### Tin vacancies and their maximum shift of a host atom and outward shift of the neighbours

This covers 11 tin vacancies. For each one the table gives maximum shift of a host atom and outward shift of the neighbours, calculated with r2SCAN in the unnamed code.

```
crystal      crystal structure                                                      defect  max. shift of a host atom (Å)  mean outward shift of neighbours (Å)
SnC                        R3m                  Sn vacancy (site 2 of 4), cell of 31 atoms                            0.2                                 0.173
Ba2ZrSnO6                Fm-3m                                Sn vacancy, cell of 39 atoms                            0.1                                 0.101
Sn3PbO8                   Cmmm                  Sn vacancy (site 2 of 2), cell of 23 atoms                            0.1                                 0.037
AlCu3Ag3Sn                  Pm                                Sn vacancy, cell of 31 atoms                            0.5                                -0.061
Ni3Cu2AgSn2               Cmmm                  Sn vacancy (site 1 of 2), cell of 31 atoms                            0.4                                -0.097
Si3Ge4Sn                 P-43m                                Sn vacancy, cell of 31 atoms                            0.3                                -0.259
CuAgHgSnTe4                I-4                                Sn vacancy, cell of 31 atoms                            0.4                                -0.308
Si3Ge5Sn2                 Imm2                                Sn vacancy, cell of 29 atoms                            0.6                                -0.400
CdSnAs2                  P-4m2                                Sn vacancy, cell of 31 atoms                            0.4                                -0.400
Si5GeSn2                    Cm  Sn vacancy (next to 1 Ge, 2 Si and 1 Sn), cell of 31 atoms                            1.2                                -0.478
Sn                     diamond                                Sn vacancy, cell of 31 atoms                            0.5                                -0.523
```

There is a rough inverse trend. A larger outward shift of the neighbours mostly comes with a smaller maximum shift of a host atom. The Sn vacancy in AlCu3Ag3Sn and the Sn vacancy in CuAgHgSnTe4 go against this. The Sn vacancy in AlCu3Ag3Sn has the larger outward shift of the neighbours of the two (-0.061 Å against -0.308 Å), but its maximum shift of a host atom is larger: 0.5 Å against 0.4 Å. The Sn vacancy in Sn has the smallest outward shift of the neighbours here, -0.523 Å. At the other end is the Sn vacancy in SnC, with 0.173 Å.